# Crystals of three elements: calculated densities of states near the Fermi level

Here we look at 14 crystals of three elements. Their densities of states near the Fermi level, as listed below, are results of calculations with SCAN, performed in VASP. These calculations start from crystal structures that had been relaxed with r2SCAN. Only the mean atomic mass is not a calculated quantity here, as it follows from the formula.

```
crystal            mean atomic mass (u)  DOS within 0.2 eV of the Fermi level (states/eV per atom)
LuPt2Si2 (I4/mmm)                124.26                                                       0.55
SiGe3Pb2 (Cm)                    110.06                                                       0.10
AlIn2Sb3 (P-3m1)                 103.65                                                       0.57
InPd2Ge (C222)                   100.07                                                       0.48
ZrTa3Si4 (Pm)                     93.30                                                       0.46
Hg2SnF6 (P-62m)                   70.43                                                       0.10
W2MoSi6 (I4/mmm)                  70.24                                                       0.07
Si4GeSn3 (Cm)                     67.64                                                       0.10
TaVN2 (Amm2)                      64.98                                                       0.08
Hf2Ti3N5 (C2/m)                   57.06                                                       0.40
Zn3SeS2 (P-3m1)                   56.54                                                       0.13
TiAl4Co2 (Cm)                     39.09                                                       0.54
AlMoN2 (Pmma)                     37.74                                                       0.37
NbSi2C3 (I-4m2)                   30.85                                                       0.44
```

The density of states near the Fermi level ranges from 0.07 states/eV per atom for W2MoSi6 to 0.57 states/eV per atom for AlIn2Sb3. In this table, density of states near the Fermi level and mean atomic mass show no clear relation to each other. The crystals LuPt2Si2 and TiAl4Co2 agree closely in density of states near the Fermi level (0.55 states/eV per atom against 0.54 states/eV per atom) but differ markedly in mean atomic mass (124.26 u against 39.09 u).